Computed change in volume per atom and distance to the site's neighbours of point defects in crystals that contain aluminium

The following table holds the change in volume per atom and distance to the site's neighbours of 15 point defects in crystals that contain aluminium. All values come from calculations with PET-OMat-S in UPET 0.3.1.

```
crystal      crystal structure                                                              defect  change in volume (%)  mean distance to neighbours (Å)
Al2SbAs                  P-4m2                                           P-doped, cell of 32 atoms                 −2.38                             2.42
Al4GaSb5                  Imm2                                          Si-doped, cell of 30 atoms                 −1.73                             2.46
Ti3Al8W                   Amm2                                           V-doped, cell of 36 atoms                 −0.67                             2.80
Al5CuW2                   Cmmm                     25% Cr, +1.6% biaxial strain in the (110) plane                 −0.40                             2.82
LaAl2Ge2                 P-3m1                                          Si-doped, cell of 30 atoms                 −0.36                             2.53
AlPt                     P2_13                                          Mn-doped, cell of 32 atoms                 −0.25                             2.65
AlP                       Imm2  S-doped, +0.8% biaxial strain in the (110) plane, cell of 32 atoms                 −0.23                             2.46
AlGa                      R-3m                                          Ge-doped, cell of 32 atoms                  0.00                             2.93
Al3Rh               Cu3Au type                                          Ga-doped, cell of 32 atoms                  0.17                             2.75
Al3GaSb2As2               Fmm2                                          Ge-doped, cell of 32 atoms                  0.26                             2.62
Al2PtRu                Heusler                                                            12.5% Ga                  0.46                             2.63
Al2AsP                      Cm                                          Te-doped, cell of 72 atoms                  0.60                             2.69
ScAl2GaN4                 P3m1                                          Mg-doped, cell of 32 atoms                  1.48                             2.08
Al3Cu2                   P-3m1                                                            5.56% Sn                  2.30                             2.85
ScAl2InN4                  R3m                                           S-doped, cell of 32 atoms                  4.26                             2.40
```

The distance to the site's neighbours does not follow the change in volume per atom in any clear way across these crystals. The change in volume per atom spans from −2.38 % for P-doped Al2SbAs to 4.26 % for S-doped ScAl2InN4.